Calculated density of states near the Fermi level, density and mean nearest-neighbour distance for a set of crystals that contain palladium

For 8 crystals that contain palladium, density of states near the Fermi level, density and mean nearest-neighbour distance were calculated with PBEsol in VASP and are tabulated below.

| crystal | DOS within 0.2 eV of the Fermi level (states/eV per atom) | density (g/cm³) | mean nearest-neighbour distance (Å) |
|---|---|---|---|
| InPd2P (Pmn2_1) | 0.3 | 9.1 | 2.4988 |
| Co3PdSi3Ge (R3) | 0.4 | 7.8 | 2.3428 |
| CuAgPdSn (F-43m) | 0.3 | 10.4 | 2.7436 |
| TiPdSi4 (Amm2) | 0.6 | 5.2 | 2.5281 |
| PdBi2 (P31m) | 0.4 | 11.6 | 2.7790 |
| Co3Pd (Cmmm) | 1.2 | 10.1 | 2.5356 |
| Sc2PdSO3 (P-6m2) | 0.5 | 4.6 | 2.1070 |
| In2Pd (Immm) | 0.2 | 9.6 | 2.8515 |

- The density ranges from 4.6 g/cm³ for Sc2PdSO3 to 11.6 g/cm³ for PdBi2.
- Where the density is higher, the mean nearest-neighbour distance is usually larger too.
- One departure: CuAgPdSn exceeds In2Pd in density (10.4 g/cm³ against 9.6 g/cm³), while its mean nearest-neighbour distance of 2.7436 Å is smaller than the 2.8515 Å of In2Pd.